## Results on density of states near the Fermi level, mean nearest-neighbour distance and net spin moment per atom for films that contain iron

This report covers 8 films that contain iron. Their density of states near the Fermi level, mean nearest-neighbour distance and net spin moment per atom were obtained from PBEsol calculations carried out in the unnamed code and are given in the following table.

| crystal | crystal structure | film | DOS within 0.2 eV of the Fermi level (states/eV per atom) | mean nearest-neighbour distance (Å) | net moment per atom (μB) |
|---|---|---|---|---|---|
| FeMoSi2(100) | P2_1 | 13.9 Å | 0.8 | 2.3368 | 0.2 |
| FeCo2Ni4(11-20) | R-3m | 4.9 Å | 1.3 | 2.3660 | 1.3 |
| FeNi2(110) | I4/mmm | 8.7 Å | 1.0 | 2.4305 | 1.3 |
| MnFeNiPt(11-20) | R3m | 6.7 Å | 1.1 | 2.4458 | 1.8 |
| FeCo2Pt(110) | Pmmm | 8.4 Å | 1.0 | 2.4562 | 1.6 |
| Fe4Sn3Pb(10-11) | – | 8 Å, Pb at the surface | 0.9 | 2.5469 | 1.1 |
| FeBi2(101) | I4/mcm | 4.4 Å | 0.9 | 2.5629 | 0.9 |
| FeSn(10-10) | P6/mmm | 7.5 Å | 0.9 | 2.5868 | 1.0 |

Among all entries, the density of states near the Fermi level is highest for FeCo2Ni4(11-20), with 1.3 states/eV per atom, and lowest for FeMoSi2(100), with 0.8 states/eV per atom. Where the net spin moment per atom is larger, the density of states near the Fermi level is usually higher too. One departure from the trend concerns FeCo2Pt(110) and FeCo2Ni4(11-20). With a net spin moment per atom of 1.6 μB, FeCo2Pt(110) lies above FeCo2Ni4(11-20) at 1.3 μB, but its density of states near the Fermi level, 1.0 states/eV per atom, is lower than that of FeCo2Ni4(11-20), 1.3 states/eV per atom.